## Crystals that contain scandium: calculated elastic constant C13, minimum optical phonon frequency and shear modulus

Calculated values of the elastic constant C13, minimum optical phonon frequency and shear modulus are reported for 14 crystals that contain scandium. UPET 0.3.1 was used throughout, with PET-OMat-S+D3(BJ) as the method.

```
crystal,C13 (GPa),min. optical phonon at Γ (cm⁻¹),shear modulus (GPa)
ScAl2InN4 (P4/mmm),136.5,-90,147
Sc4CdAs4S (R3m),54.4,13,4
ScSbTe2S (R3m),21.4,54,24
Sc2Se3 (R-3m),16.4,66,24
Sc2Ga3InN6 (P3m1),91.8,67,118
Y2ScGaN4 (R3m),90.9,75,74
YSc3InN5 (I4mm),106.0,101,129
ScAlIn2N4 (R3m),89.5,102,115
Sc5InN6 (P4/mmm),108.6,102,142
Y2Sc3N5 (I4/mmm),84.8,105,140
Sc2AlInN4 (R-3m),96.1,117,120
Y2ScAlN4 (R3m),87.2,117,113
YScAlN3 (P3m1),94.5,147,119
Sc4InN5 (I4/m),113.5,174,139
```

The highest elastic constant C13 in the table is found for ScAl2InN4 (136.5 GPa), and the lowest for Sc2Se3 (16.4 GPa). A tendency for the shear modulus to be higher in crystals whose elastic constant C13 is higher can be seen in the table.

A deviation is observed for Sc2Ga3InN6 compared with Y2Sc3N5. Its elastic constant C13 is higher (91.8 GPa against 84.8 GPa), but its shear modulus (118 GPa) is lower than that of Y2Sc3N5 (140 GPa). The 11 crystals that contain nitrogen have a mean elastic constant C13 of 99.9 GPa, compared with 30.7 GPa for the others.

In the table, negative frequencies denote imaginary modes, and any such mode shows that the structure is unstable in the form considered.